Crystals that contain zinc: band gaps

For this exercise I calculated the band gaps of 15 crystals that contain zinc with PBEsol+D3(BJ), running GPAW, and collected the results in the table below. I took crystal structures that had already been relaxed with PBE. I did not calculate the mean atomic mass. It comes directly from the chemical formula.

```
crystal,structure,band gap (eV),mean atomic mass (u)
ZnAu,NiAs type,0.000,131
HgZnTe2,P3m1,0.000,130
Zn2AgAu,Heusler,0.000,109
Zn2CuAu,Heusler,0.000,98
ZnTe,P6_3mc,1.040,96
ZnTe,wurtzite,1.038,96
ZnCdSe2,R-3m,0.000,84
ZnSiBiP,R3m,0.000,83
ZnAg2SiSe4,I-4,0.669,78
Ca3Zn6BiAs3P2,P31m,0.271,67
MgZn2CdS4,Pm,1.764,49
ZnS,P6_3mc,1.909,49
MgZnCd2O4,Pm,0.421,47
MgZnO2,R-3m,2.342,30
ZnAl6SiN8,Pm,3.349,23
```

I see a tendency for band gap and mean atomic mass to move in opposite directions, with some exceptions. Among the exceptions I count ZnTe (P6_3mc) and Ca3Zn6BiAs3P2. Here the crystal with the larger band gap, ZnTe (P6_3mc) (1.040 eV against 0.271 eV), has the higher mean atomic mass (96 u against 67 u). The same happens with ZnTe (wurtzite) and ZnSiBiP. Although the band gap of ZnTe (wurtzite) is larger than that of ZnSiBiP (1.038 eV and 0.000 eV), the mean atomic mass of ZnTe (wurtzite) is higher: 96 u compared with 83 u. I split the table into the 3 crystals that contain gold and the remaining ones. Their mean band gaps are 0.000 eV and 1.067 eV.